What follows is a table of 13 point defects in crystals that contain sodium together with their maximum atomic spin moment and gap between filled and empty levels. The values are not measured but calculated, using HSE06 as implemented in the unnamed plane-wave code. It should be said that the structures were not relaxed in these calculations but had been relaxed beforehand with PBE.

| crystal | crystal structure | defect | max. spin moment of an atom (μB) | gap between filled and empty levels (eV) |
|---|---|---|---|---|
| RbNaH2O2 | Pm | N-doped, +1% biaxial strain in the (001) plane, cell of 36 atoms | 0.23 | 2.91 |
| NaFeF3 | Cmcm | H interstitial, cell of 31 atoms | 3.51 | 0.83 |
| NaMnO2 | P2/c | Zn-doped, cell of 32 atoms | 3.31 | 1.61 |
| Ba2NaCu2AgO4 | P-1 | Pb-doped, cell of 30 atoms | 0.07 | 1.30 |
| Na4Li2MnCl8 | I4/mmm | Se-doped, cell of 30 atoms | 4.47 | 0.00 |
| Na2LiRh3O6 | C2/m | F-doped, cell of 36 atoms | 0.55 | 1.75 |
| NaLiBrCl | R3m | Te-doped, −1.5% biaxial strain in the (0001) plane, cell of 28 atoms | 0.44 | 0.00 |
| Na2TaNbO6 | R3 | Na vacancy (site 2 of 2), cell of 39 atoms | 0.07 | 0.00 |
| NaSrIn3P4 | P-43m | Pt-doped, cell of 36 atoms | 0.21 | 0.65 |
| Na2FeO4 | Cmcm | 8.33% Mg | 1.49 | 0.05 |
| NaCo5O3F5 | Cm | Co vacancy (next to 4 F and 2 O), cell of 27 atoms | 2.99 | 0.72 |
| KNaH2S2 | Pm | H vacancy (site 2 of 2), cell of 35 atoms | 0.69 | 1.51 |
| Ba3NaRu2O9 | P6_3/mmc | La-doped, cell of 30 atoms | 1.38 | 0.13 |

No clear connection between the maximum atomic spin moment and the gap between filled and empty levels can be made out in this table.